**Calculated values of mean nearest-neighbour distance, density, lattice parameter c and degree of spin polarisation near the Fermi level across crystals of space group R-3**

This table collects the calculated mean nearest-neighbour distance, density, lattice parameter c and degree of spin polarisation near the Fermi level of 7 crystals of space group R-3. Quantum ESPRESSO serves for all calculations, which use PBE.

```
crystal    mean nearest-neighbour distance (Å)  density (g/cm³)   c (Å)  degree of spin polarisation (%)
MgFeO3                                   1.919            4.373  13.737                              100
MnWF6                                    2.001            4.442  14.322                              100
La2MgCrO6                                2.038            6.229  13.376                              100
Cr2Te3                                   2.737            6.349  18.464                               83
NbCu2BiO6                                1.953            6.629  15.465                               88
Ba2LaIrO6                                2.193            7.237  14.821                               97
Co2Te3                                   2.583            7.869  16.180                               28
```

The 4 crystals that contain oxygen have a mean degree of spin polarisation near the Fermi level of 96 %, and the remaining ones a mean degree of spin polarisation near the Fermi level of 70 %. The lattice parameter c and the degree of spin polarisation near the Fermi level run in opposite directions: where the lattice parameter c is larger, the degree of spin polarisation near the Fermi level is usually lower. The trend does not hold for Cr2Te3 and Co2Te3. Although the lattice parameter c of Cr2Te3 is larger (18.464 Å against 16.180 Å), its degree of spin polarisation near the Fermi level is higher (83 % against 28 %).